# Films with (11-20) faces that contain germanium: electron affinity and minimum direct gap

We calculated electron affinity and minimum direct gap for 17 films with (11-20) faces that contain germanium with PBEsol, using VASP 6.6.1. The table gives the results. All structures had been relaxed with PBE before these calculations.

```
crystal            crystal structure             film  electron affinity (eV)  minimum direct gap (eV)
Si3Ge(11-20)                    P3m1  3.9 Å, H-capped                   2.758                    3.082
SiGe(11-20)                 wurtzite  9.9 Å, H-capped                   3.331                    1.624
Ge(11-20)                   P6_3/mmc  8.1 Å, H-capped                   3.373                    1.479
SiGe5(11-20)                    P3m1  8.1 Å, H-capped                   3.508                    1.165
Si2GeSn(11-20)                   R3m  8.2 Å, H-capped                   3.542                    1.046
SiGeSn2(11-20)                  P3m1  8.6 Å, H-capped                   3.707                    0.916
Ge5Sn(11-20)                    P3m1  8.4 Å, H-capped                   3.821                    0.827
GePb2C(11-20)                    R3m            4.1 Å                   3.999                    0.495
GeSn2Te2Se(11-20)               P3m1            8.7 Å                   4.091                    0.775
SnGeSiC(11-20)                   R3m            3.8 Å                   4.092                    0.915
Si4Ge2SnC3(11-20)                R3m            3.5 Å                   4.110                    0.664
Ge2SnTeSe2(11-20)               P3m1            8.3 Å                   4.133                    0.876
GeSn2C(11-20)                   P3m1            7.9 Å                   4.166                    0.604
Si2GeC(11-20)                    R3m            3.4 Å                   4.274                    0.899
SiGeC(11-20)                    P3m1           10.0 Å                   4.458                    0.203
ZnGeAsP(11-20)                   R3m            8.0 Å                   4.717                    0.491
ZnGeN2(11-20)                    R3m            9.7 Å                   5.122                    0.303
```

In most cases, the electron affinity decreases as the minimum direct gap increases. Against this tendency, Si2GeC(11-20) has a larger minimum direct gap than GePb2C(11-20) (0.899 eV against 0.495 eV) and still a larger electron affinity (4.274 eV against 3.999 eV). The largest electron affinity is found for ZnGeN2(11-20) and the smallest electron affinity for Si3Ge(11-20), at 5.122 eV and 2.758 eV.